Table of mean nearest-neighbour distance and surface energy for films with (10-10) faces that contain tin

The mean nearest-neighbour distance and surface energy of 17 films with (10-10) faces that contain tin were calculated with PET-OMat-S, using UPET, and are collected in the table.

```
crystal             crystal structure    film  mean nearest-neighbour distance (Å)  surface energy (J/m²)
CdSn2Te3(10-10)                 P-3m1  15.5 Å                                2.992                  0.202
SnPb2Te2Se(10-10)               P-3m1  11.8 Å                                3.017                  0.313
GeSn(10-10)                 NiAs type   7.1 Å                                2.902                  0.370
AuSn(10-10)                 NiAs type   3.8 Å                                2.810                  0.461
GaSn(10-10)                 NiAs type   3.8 Å                                2.871                  0.490
Na2LiSn(10-10)               P6_3/mmc   8.7 Å                                2.944                  0.521
GeSn2C(10-10)                  P6_3mc   6.8 Å                                2.312                  0.551
PdPt2Sn6(10-10)                 P-3m1  15.7 Å                                2.780                  0.595
CoCu2Au3Sn6(10-10)              P-3m1  10.8 Å                                2.641                  0.605
ZnNiSn2(10-10)                  P-3m1   3.7 Å                                2.564                  0.686
CuSn(10-10)                 NiAs type  10.9 Å                                2.611                  0.694
NiAuSn2(10-10)                  P-3m1  10.8 Å                                2.612                  0.715
PtSn(10-10)                 NiAs type   3.6 Å                                2.696                  0.825
CoCuSn2(10-10)                  P-3m1  10.3 Å                                2.551                  0.929
CoPdSn2(10-10)                  P-3m1  10.2 Å                                2.596                  0.953
IrSn(10-10)                 NiAs type  10.4 Å                                2.685                  1.097
Ni3Sn(10-10)                 P6_3/mmc   4.5 Å                                2.437                  1.277
```

Where the surface energy is higher, the mean nearest-neighbour distance is mostly smaller. IrSn(10-10) and GeSn2C(10-10) go against this: IrSn(10-10) has the higher surface energy (1.097 J/m² against 0.551 J/m²), yet its mean nearest-neighbour distance is larger (2.685 Å against 2.312 Å). SnPb2Te2Se(10-10) has the largest mean nearest-neighbour distance in the table (3.017 Å) and GeSn2C(10-10) the smallest (2.312 Å).